**Crystals of two elements: density and volume per atom**

The density and volume per atom of 14 crystals of two elements fill the table below. None of these numbers is measured. LAMMPS 22 Jul 2025 computes them all with MEAM.

| crystal | structure | density (g/cm³) | volume per atom (Å³) |
|---|---|---|---|
| FePt | CsCl type | 16.07 | 13.0 |
| CoPt | R-3m | 15.48 | 13.6 |
| Cu2Pt | C2/m | 13.70 | 13.0 |
| CoNi | P4/nmm | 8.89 | 11.0 |
| Co6Cu | R-3m | 8.83 | 11.2 |
| MnCo3 | P2/m | 8.60 | 11.2 |
| FeNi3 | Fm-3m | 8.54 | 11.3 |
| FeCo | Amm2 | 8.32 | 11.5 |
| Y3Pd4 | R-3 | 8.10 | 20.3 |
| AlNi3 | Cu3Au type | 7.41 | 11.4 |
| AlNi | C2/m | 5.74 | 12.4 |
| TiN | NiAs type | 5.19 | 9.9 |
| TiV | WC type | 5.01 | 16.4 |
| Al8Co3 | C2/m | 4.35 | 13.6 |

Y3Pd4 has the largest volume per atom in the table, 20.3 Å³, while TiN has the smallest, 9.9 Å³. The volumes per atom scatter without a clear trend when we order the crystals by density. Density follows from two numbers: the mean atomic mass divided by the volume per atom. With mass in u and volume in Å³, multiplying the ratio by 1.6605 gives the density in g/cm³.